I used GPAW 26.7.0 with PBE to calculate the minimum direct gaps of 11 crystals of space group Fm-3m. The table collects the results. The structures used here were relaxed beforehand with LDA. The column with the mean atomic mass is taken from the formula, not from the calculations.

| crystal | minimum direct gap (eV) | mean atomic mass (u) |
|---|---|---|
| TaPb2BiO6 | 0.7 | 90.0 |
| Tl2TeCl6 | 2.4 | 83.2 |
| Ba2TaBiO6 | 2.5 | 76.1 |
| Ba2ZrTiO6 | 2.5 | 51.0 |
| TaAlGe2O6 | 2.1 | 44.9 |
| Sr2ZrTiO6 | 2.6 | 41.0 |
| Li6CdCl8 | 4.3 | 29.2 |
| Li6ZnCl8 | 4.6 | 26.0 |
| K2SiF6 | 8.2 | 24.5 |
| CaLi6Cl8 | 6.2 | 24.4 |
| Li6MgCl8 | 6.4 | 23.3 |

The minimum direct gap and the mean atomic mass tend to move in opposite directions, with some exceptions. One deviation concerns Ba2TaBiO6 and TaAlGe2O6: with 2.5 eV against 2.1 eV, Ba2TaBiO6 has the larger minimum direct gap, yet its mean atomic mass, 76.1 u, is higher than the 44.9 u of TaAlGe2O6. For the crystals that contain oxygen, 5 in all, the minimum direct gap averages 2.1 eV, while the others average 5.3 eV. The minimum direct gap ranges from 0.7 eV for TaPb2BiO6 to 8.2 eV for K2SiF6.